Listed: density, mean nearest-neighbour distance, density of states near the Fermi level and formation energy of 15 crystals that contain silver, computed with PBE in SIESTA.

```
crystal     structure  density (g/cm³)  mean nearest-neighbour distance (Å)  DOS within 0.2 eV of the Fermi level (states/eV per atom)  formation energy (eV/atom)
NiAgAsCl          R3m             6.23                               2.4534                                                        0.6                     −0.1512
Ag2F        CdI2 type             8.21                               2.5016                                                        0.1                     −0.7486
AlCuAgRh        F-43m             8.53                               2.6707                                                        0.5                     −0.2280
In3Ni4Ag3        P2/m             8.59                               2.6098                                                        0.6                      0.1194
Ag2PdPbO4       I-4m2             8.64                               2.2306                                                        0.5                     −0.3657
Cu4AgPdSn2        R3m             9.16                               2.7131                                                        0.3                     −0.0041
NbAg        CsCl type             9.19                               2.8664                                                        0.9                      0.5340
Cd6AgAu          R-3m             9.98                               2.9704                                                        0.3                     −0.0389
Ag3Pd3Sn2        Pmm2            10.20                               2.8653                                                        0.4                     −0.2280
Ag5AuSn2         Pmm2            10.45                               2.9627                                                        0.3                     −0.0332
LuAg2          I4/mmm            10.61                               2.9880                                                        0.4                     −0.3117
LuYAgOs         F-43m            11.25                               2.9981                                                        0.5                     −0.2982
Ag3Au            R-3m            12.00                               2.9319                                                        0.3                     −0.0212
Ag3Au        P6_3/mmc            12.18                               2.9212                                                        0.3                     −0.0365
AgPt3            Cmmm            18.06                               2.7839                                                        0.9                      0.0048
```

Where the density is higher, the mean nearest-neighbour distance is usually larger as well. Compare AgPt3 (density 18.06 g/cm³, mean nearest-neighbour distance 2.7839 Å) with Cd6AgAu (density 9.98 g/cm³, mean nearest-neighbour distance 2.9704 Å). AgPt3 has the higher density, yet the smaller mean nearest-neighbour distance. Of all entries, LuYAgOs has the largest mean nearest-neighbour distance (2.9981 Å) and Ag2PdPbO4 the smallest (2.2306 Å). Calculations like these leave open whether all of the crystals can be made. Some of them are only known on paper.